For 11 crystals of three elements, the density and volume per atom were calculated with PBEsol in GPAW. The results are given in the following table. The mean atomic mass is not a calculated result. It follows directly from the chemical formula.

```
crystal                    mean atomic mass (u)  density (g/cm³)  volume per atom (Å³)
GaInAs2 (P-4m2)                            83.6             5.44                  25.5
SnSeS (P3m1)                               76.6             5.19                  24.5
WSeS (P-3m1)                               98.3             8.48                  19.2
MgCdS2 (P4/mmm)                            50.2             4.46                  18.7
HfPbO3 (cubic perovskite)                  86.7            10.28                  14.0
BaTaO3 (cubic perovskite)                  73.3             8.97                  13.6
GaInN2 (P3m1)                              53.1             6.52                  13.5
BaTiO3 (P4mm)                              46.6             6.07                  12.8
NaTiO3 (cubic perovskite)                  23.8             3.45                  11.4
KAlO3 (cubic perovskite)                   22.8             3.42                  11.1
NaAlO3 (cubic perovskite)                  19.6             3.18                  10.2
```

Of the crystals in the table, HfPbO3 has the highest density, at 10.28 g/cm³, and NaAlO3 has the lowest, at 3.18 g/cm³. In general, crystals with a higher mean atomic mass also have a higher density, although the relation is not strict.

This does not hold for GaInAs2 and BaTaO3. The mean atomic mass is 83.6 u for GaInAs2 and 73.3 u for BaTaO3, whereas the density is 5.44 g/cm³ for GaInAs2 and 8.97 g/cm³ for BaTaO3, so that the density of GaInAs2 is lower. The atoms of GaInAs2 take up more room than those of BaTaO3, at 25.5 Å³ per atom compared with 13.6 Å³. This is why GaInAs2 is the less dense of the two even though its atoms are heavier.